For this report I calculated the band gap and effective electron mass of 11 crystals of four elements, using PW91 in Quantum ESPRESSO, and the results are gathered in the table below. Prior to the calculations reported here, each structure was relaxed with PBE. Unlike the other columns, the mean atomic mass comes straight from the formula rather than from the calculations.

```
crystal,mean atomic mass (u),band gap (eV),electron mass (mₑ)
LaScAl2O6 (P-3m1),33.4,3.54,0.42
PbBPF10 (P-62m),33.8,5.93,1.26
Zn3GaInO6 (R3m),43.3,0.98,0.17
Zr2HfTiO8 (Cm),44.7,2.86,1.04
Al4SbAsP2 (Pmm2),45.8,0.62,0.28
YSc2In3N6 (Cm),50.6,1.42,0.20
Cs2GaAgCl6 (P-3m1),65.6,2.35,0.76
NaBiTeSe (R3m),109.6,1.14,0.15
NbAu3Se2S2 (Cmm2),113.2,0.41,0.22
NbAu3Se3S (R3m),119.1,0.40,0.21
ZnPbTeSe (P3m1),119.8,0.73,0.40
```

The data suggest that the mean atomic mass tends to decrease as the band gap increases, even if not every crystal follows this. Cs2GaAgCl6 goes against this. Its band gap is larger than that of Zn3GaInO6 (2.35 eV against 0.98 eV), yet its mean atomic mass is higher (65.6 u against 43.3 u). A further exception is found with NaBiTeSe and Al4SbAsP2. Here NaBiTeSe has the larger band gap (1.14 eV against 0.62 eV), yet its mean atomic mass is higher than that of Al4SbAsP2 (109.6 u against 45.8 u). Looking at the band gap, the two ends of the range are PbBPF10 at 5.93 eV and NbAu3Se3S at 0.40 eV.